Calculations with PBE+D3(BJ) in CP2K give the gap between filled and empty levels and maximum atomic spin moment of 9 point defects in crystals that contain nitrogen, collected in the table below. Structural relaxation was done beforehand, with PBE.

```
crystal  crystal structure                                            defect  gap between filled and empty levels (eV)  max. spin moment of an atom (μB)
AlN                      –               Al vacancy, sheet, cell of 31 atoms                                     0.141                               0.9
Al3NO3                R-3m                         C-doped, cell of 28 atoms                                     0.000                               0.7
Ga3AlN4              P-43m                      Al vacancy, cell of 31 atoms                                     0.455                               0.7
GaN            zinc blende                  N interstitial, cell of 33 atoms                                     0.000                               0.7
Na3BN2              P2_1/c                        Si-doped, cell of 24 atoms                                     0.000                               0.6
Si3N4               P6_3/m                  N interstitial, cell of 29 atoms                                     0.820                               0.5
Si2GeN4             P2_1/m                         S-doped, cell of 28 atoms                                     0.079                               0.4
Si2N2O              Cmc2_1                        Bi-doped, cell of 30 atoms                                     0.424                               0.3
Al2GaN3             Cmc2_1  N-on-Al antisite (site 2 of 2), cell of 24 atoms                                     0.000                               0.0
```

For gap between filled and empty levels, the 3 crystals that contain silicon average 0.441 eV, against 0.099 eV for the others. In this table, gap between filled and empty levels and maximum atomic spin moment show no clear relation to each other.